Below are the gap between filled and empty levels and outward shift of the neighbours of 11 point defects in crystals that contain cadmium, each obtained from a PBEsol calculation in the unnamed code.

```
crystal	crystal structure	defect	gap between filled and empty levels (eV)	mean outward shift of neighbours (Å)
Zn2CdHg2Te5	Imm2	Zn vacancy (site 1 of 2), cell of 29 atoms	0.000	-0.171
ZnCd5S6	P3m1	S vacancy (site 3 of 6), cell of 47 atoms	1.196	-0.290
Mg2Cd3Te3Se2	Cm	Mg vacancy (next to 3 Se and 1 Te), cell of 29 atoms	0.000	-0.138
ZnCdSeS	Pmm2	S vacancy, +0.75% biaxial strain in the (100) plane, cell of 31 atoms	1.493	-0.099
NaCdSb	Pnma	Na vacancy, cell of 23 atoms	0.000	-0.031
MnCdSe2	Cm	Mn-on-Cd antisite, cell of 32 atoms	0.724	-0.123
Zn2Cd2SeS3	P3m1	Se vacancy (next to 4 Cd), cell of 47 atoms	1.126	-0.559
CaCdBi4O12	Pm	O vacancy (site 6 of 8), cell of 35 atoms	0.466	0.081
ZnCdTe2	P3m1	Te vacancy (site 2 of 6), cell of 35 atoms	0.998	-0.004
Zn3Cd2Se4S	R3m	Cd vacancy (next to 4 Se), cell of 29 atoms	0.000	-0.288
ZnCdSn2O6	R3	Sn-on-Zn antisite, cell of 40 atoms	0.000	0.029
```

The S vacancy in ZnCd5S6 and the Cd vacancy in Zn3Cd2Se4S have nearly the same outward shift of the neighbours (-0.290 Å and -0.288 Å) but clearly different gap between filled and empty levels (1.196 eV and 0.000 eV). The outward shift of the neighbours and the gap between filled and empty levels show no consistent connection here. The mean gap between filled and empty levels is 0.954 eV among the 4 crystals that contain sulfur and 0.313 eV among the others.